# Crystals of two elements: product of resistivity and mean free path and Drude plasma energy

Listed below are 6 crystals of two elements together with their product of resistivity and mean free path and Drude plasma energy, as calculated in VASP 6.6.1 at the r2SCAN+rVV10 level. We take the structures as relaxed with PBEsol, a separate method from the one behind the tabulated values. The column of mean atomic masses needs no calculation, since it comes straight from the formula.

```
crystal  structure  resistivity × mean free path (×10⁻¹⁶ Ω m²)  mean atomic mass (u)  Drude plasma energy (eV)
AlNi     CsCl type                                        7.29                    43                      7.32
ZrAl        P4/mmm                                        9.64                    59                      5.51
AlAg       WC type                                       13.31                    67                      6.68
NiRu     CsCl type                                        4.54                    80                      7.90
AgPt       WC type                                        8.48                   151                      7.34
AgPt        P4/mmm                                        8.62                   151                      7.08
```

There is a tendency, rather than a strict rule, for a larger product of resistivity and mean free path to accompany a lower Drude plasma energy. One case running against this is AlAg, whose product of resistivity and mean free path (13.31 ×10⁻¹⁶ Ω m²) exceeds that of ZrAl (9.64 ×10⁻¹⁶ Ω m²) while its Drude plasma energy (6.68 eV) is higher than that of ZrAl (5.51 eV). If we separate out the 3 crystals that contain silver, their mean product of resistivity and mean free path comes to 10.14 ×10⁻¹⁶ Ω m², compared with 7.16 ×10⁻¹⁶ Ω m² for the rest.